Table: change in volume per atom and distance to the site's neighbours of point defects in crystals that contain sulfur

For 14 point defects in crystals that contain sulfur, the table lists change in volume per atom and distance to the site's neighbours. These are calculated values, obtained with MACE-MPA-0 in MACE.

```
crystal	crystal structure	defect	change in volume (%)	mean distance to neighbours (Å)
In2HgS4	I4_1/amd	Si-doped, cell of 28 atoms	-2.8	2.3988
HgS	P3_221	I-doped, cell of 24 atoms	-1.4	2.9298
GaIn3S6	R3	Ge-doped, cell of 30 atoms	-0.6	2.6019
Sn4Se3S5	R3m	25% Sb	0.5	2.6796
Mg4Te2SeS	Pm	P-doped, cell of 32 atoms	0.5	2.4875
MgMnS3	R-3	V-doped, cell of 30 atoms	0.6	2.3792
ZnCd4Se2S3	R3m	As-doped, cell of 30 atoms	1.0	2.5979
CdHgS2	R3m	Se-doped, cell of 28 atoms	1.0	2.6840
ZnS	zinc blende	Br-doped, cell of 32 atoms	1.0	2.6563
BaS2	C2/c	6.25% As	1.0	2.2131
Zn3TeSeS	P3m1	Br-doped, cell of 36 atoms	1.5	2.7640
CdHgTeS	Pmm2	Bi-doped, cell of 32 atoms	1.6	2.9087
CdS	rock salt	12.5% Sb	1.9	2.7836
Ti4BS2N	P-3m1	As-doped, cell of 32 atoms	3.7	2.4347
```

As far as this table goes, knowing the change in volume per atom of a crystal tells you little about its distance to the site's neighbours.